Table of birefringence, effective electron mass and refractive index for crystals of space group R32

For 7 crystals of space group R32, the birefringence, effective electron mass and refractive index were calculated with PBE, using VASP, and are collected in the following table.

| crystal | birefringence, extraordinary less ordinary index | electron mass (mₑ) | long-wavelength refractive index |
|---|---|---|---|
| NaBe2BO3F2 | −0.099 | 0.61 | 1.474 |
| LaYGa2O6 | −0.078 | 0.49 | 2.197 |
| ScGaO3 | −0.074 | 0.43 | 2.159 |
| AlGaO3 | −0.026 | 0.30 | 1.952 |
| MgSiO3 | 0.011 | 0.38 | 1.806 |
| MgSnO3 | 0.020 | 0.26 | 2.005 |
| MgGeO3 | 0.043 | 0.29 | 1.966 |

Where the birefringence is higher, the effective electron mass is mostly smaller. Against this tendency, MgSiO3 has a higher birefringence than AlGaO3 (0.011 against -0.026) and still a larger effective electron mass (0.38 mₑ against 0.30 mₑ).